Here are 9 films with (0001) faces with their mean nearest-neighbour distance, work function and surface energy. Every value comes from a PBEsol calculation run in VASP.

| crystal | crystal structure | film | mean nearest-neighbour distance (Å) | work function (eV) | surface energy (J/m²) |
|---|---|---|---|---|---|
| VSi2(0001) | P6_422 | 10.6 Å | 2.4657 | 4.2 | 2.42 |
| Co2Ru(0001) | CdI2 type | 12.2 Å | 2.4730 | 5.1 | 2.72 |
| Cu(0001) | P6_3/mmc | 14.5 Å | 2.5119 | 4.9 | 1.59 |
| Mg2Au3(0001) | P-3m1 | 16.8 Å | 2.7039 | 3.5 | 0.78 |
| Te(0001) | P3_221 | 15.9 Å | 2.8480 | 4.5 | 0.48 |
| Mg3Ag(0001) | P6_3/mmc | 12.2 Å | 2.9427 | 4.0 | 0.80 |
| Mg3Sn(0001) | P6_3/mmc | 7.8 Å | 3.1274 | 3.7 | 0.57 |
| In(0001) | P6_3/mmc | 13.6 Å | 3.2832 | 4.0 | 0.45 |
| Lu(0001) | hcp | 13.4 Å | 3.3151 | 3.4 | 1.30 |

The mean nearest-neighbour distance generally moves against the work function. Crystals with a larger work function mostly show a smaller mean nearest-neighbour distance, even if not all of them do. Compare In(0001) with Mg2Au3(0001). In(0001) has a larger work function, 4.0 eV against 3.5 eV, and still its mean nearest-neighbour distance, at 3.2832 Å, is larger than that of Mg2Au3(0001), at 2.7039 Å. The same thing happens with Cu(0001) and VSi2(0001). With 4.9 eV, Cu(0001) has the larger work function of the two (VSi2(0001) has 4.2 eV), and still its mean nearest-neighbour distance is larger, at 2.5119 Å against 2.4657 Å for VSi2(0001). Of all the crystals here, Lu(0001) has the largest mean nearest-neighbour distance (3.3151 Å) and VSi2(0001) the smallest (2.4657 Å).